## Exciton binding energies for crystals that contain lithium

The table lists the exciton binding energies of 16 crystals that contain lithium, calculated with HSE06+BSE in VASP. All calculations start from structures relaxed with HSE06. Unlike the other columns, the mean atomic mass needs no calculation and follows from the formula.

```
crystal        structure  binding energy of the lowest direct exciton (eV)  mean atomic mass (u)
Li2O        antifluorite                                               0.9                    10
LiN3                R-3m                                               3.4                    12
KLi7O4             P-43m                                               1.1                    13
Li6PClO5           F-43m                                               1.0                    14
Li6NCl3            P-3m1                                               0.6                    16
Li6PBrO5           F-43m                                               0.9                    18
Li6PIO5            F-43m                                               0.7                    22
K5Li3O4            P-43m                                               0.8                    23
Li2MoO4           spinel                                               2.3                    25
LiAgB2O4             I-4                                               1.0                    25
Li6Br3N            P-3m1                                               0.5                    30
LiNbO3               R3c                                               0.7                    30
Li6I3N             P-3m1                                               0.5                    44
LiTaO3               R3c                                               0.5                    47
LiTaNbAgO6            R3                                               0.5                    48
LiTa2AgO6             R3                                               0.4                    57
```

The mean atomic mass and the exciton binding energy tend to move in opposite directions: where the mean atomic mass is higher, the exciton binding energy is usually smaller. Li2MoO4 and Li2O break the pattern. Li2MoO4 has the higher mean atomic mass, 25 u to 10 u, but its exciton binding energy is larger, 2.3 eV to 0.9 eV. Of all entries, LiN3 reaches the largest exciton binding energy with 3.4 eV, while LiTa2AgO6 stays at 0.4 eV, the smallest value listed.